The table below lists the maximum atomic spin moment and gap between filled and empty levels of 12 point defects in crystals that contain fluorine, which I calculated with PBE in VASP.

```json
[
  {"crystal": "LiRuF6", "crystal structure": "R-3", "defect": "Ir-doped, cell of 32 atoms", "max. spin moment of an atom (μB)": 2.08, "gap between filled and empty levels (eV)": 0.00},
  {"crystal": "CdSnF6", "crystal structure": "R-3", "defect": "Cd vacancy, cell of 31 atoms", "max. spin moment of an atom (μB)": 0.19, "gap between filled and empty levels (eV)": 0.00},
  {"crystal": "RbBe2BO3F2", "crystal structure": "R32", "defect": "Be vacancy, cell of 35 atoms", "max. spin moment of an atom (μB)": 0.32, "gap between filled and empty levels (eV)": 0.06},
  {"crystal": "LiPF6", "crystal structure": "R-3", "defect": "Li interstitial, +3% biaxial strain in the (0001) plane, cell of 33 atoms", "max. spin moment of an atom (μB)": 0.36, "gap between filled and empty levels (eV)": 0.81},
  {"crystal": "CaZnF4", "crystal structure": "I4_1/a", "defect": "Zn vacancy, cell of 23 atoms", "max. spin moment of an atom (μB)": 0.17, "gap between filled and empty levels (eV)": 0.03},
  {"crystal": "CaClF", "crystal structure": "Pmmn", "defect": "12.5% Se, +1.2% biaxial strain in the (100) plane", "max. spin moment of an atom (μB)": 0.49, "gap between filled and empty levels (eV)": 0.51},
  {"crystal": "K2NiF4", "crystal structure": "I4/mmm", "defect": "Mg-doped, cell of 28 atoms", "max. spin moment of an atom (μB)": 1.64, "gap between filled and empty levels (eV)": 1.71},
  {"crystal": "LiF", "crystal structure": "rock salt", "defect": "F vacancy, cell of 31 atoms", "max. spin moment of an atom (μB)": 0.01, "gap between filled and empty levels (eV)": 1.44},
  {"crystal": "Na5AgF6", "crystal structure": "P2/m", "defect": "Na vacancy (site 3 of 3), cell of 23 atoms", "max. spin moment of an atom (μB)": 0.31, "gap between filled and empty levels (eV)": 0.00},
  {"crystal": "LiMnF3", "crystal structure": "P6_322", "defect": "Cu interstitial, cell of 31 atoms", "max. spin moment of an atom (μB)": 4.59, "gap between filled and empty levels (eV)": 0.00},
  {"crystal": "CaAlF5", "crystal structure": "C2/c", "defect": "Pb-doped, cell of 28 atoms", "max. spin moment of an atom (μB)": 0.33, "gap between filled and empty levels (eV)": 0.12},
  {"crystal": "CrF3", "crystal structure": "R-3c", "defect": "O-doped, cell of 32 atoms", "max. spin moment of an atom (μB)": 2.83, "gap between filled and empty levels (eV)": 0.37}
]
```

Within this set, the gap between filled and empty levels and the maximum atomic spin moment vary without any evident connection.